### Distance to the site's neighbours and change in volume per atom across point defects in crystals that contain sulfur

For 17 point defects in crystals that contain sulfur the table gives distance to the site's neighbours and change in volume per atom, each value calculated at the PET-OMAD-S+D3(BJ) level with UPET.

| crystal | crystal structure | defect | mean distance to neighbours (Å) | change in volume (%) |
|---|---|---|---|---|
| La2PbS4 | I-42d | Au-doped, cell of 28 atoms | 2.9846 | 0.0 |
| TiSnS4 | P-3m1 | As-doped, −1.2% biaxial strain in the (0001) plane, cell of 24 atoms | 2.5744 | −1.0 |
| GaS | R-3m | Ge-doped, +2.4% biaxial strain in the (0001) plane, cell of 28 atoms | 2.3693 | 0.5 |
| InAgS2 | I-42d | Cd-doped, cell of 32 atoms | 2.4838 | −0.3 |
| Sb2TeSeS | P2/m | 12.5% Hg | 2.8916 | −1.7 |
| Zn3Hg2S5 | R3m | P-doped, cell of 30 atoms | 2.2941 | 0.1 |
| Zn2SeS | R3m | Mg-doped, cell of 28 atoms | 2.4495 | 1.1 |
| Mo2SeS3 | Pmn2_1 | N-doped, cell of 24 atoms | 2.0181 | −1.3 |
| ZnCd2HgSe3S | Pm | As-doped, cell of 32 atoms | 2.4855 | −0.1 |
| Mo4Se5S3 | P3m1 | 11.1% P | 2.4322 | −0.2 |
| WMoSeS3 | Pm | Br-doped, cell of 24 atoms | 2.5543 | 0.2 |
| Hg4Te3S | P-43m | P-doped, cell of 32 atoms | 2.4290 | −2.3 |
| WSeS | P3m1 | 25% As | 2.5721 | −1.2 |
| MgSnSeS | R3m | Al-doped, cell of 28 atoms | 2.5192 | −0.7 |
| Bi2S2O | P4/nmm | 25% Sb | 2.2539 | −1.9 |
| WMoSe2S2 | P-6m2 | As-doped, cell of 24 atoms | 2.5485 | 0.5 |
| LiSbS2 | C2/c | 25% Sn, +0.5% biaxial strain in the (100) plane | 2.6908 | −0.6 |

If you run down the column, Au-doped La2PbS4 has the largest distance to the site's neighbours at 2.9846 Å, and N-doped Mo2SeS3 has the smallest at 2.0181 Å. Sorting by distance to the site's neighbours leaves the changes in volume per atom scattered, so for this set there is no clear link between them. Cd-doped InAgS2 and Mg-doped Zn2SeS have nearly the same distance to the site's neighbours, 2.4838 Å and 2.4495 Å, yet their changes in volume per atom are clearly apart, at −0.3 % and 1.1 %.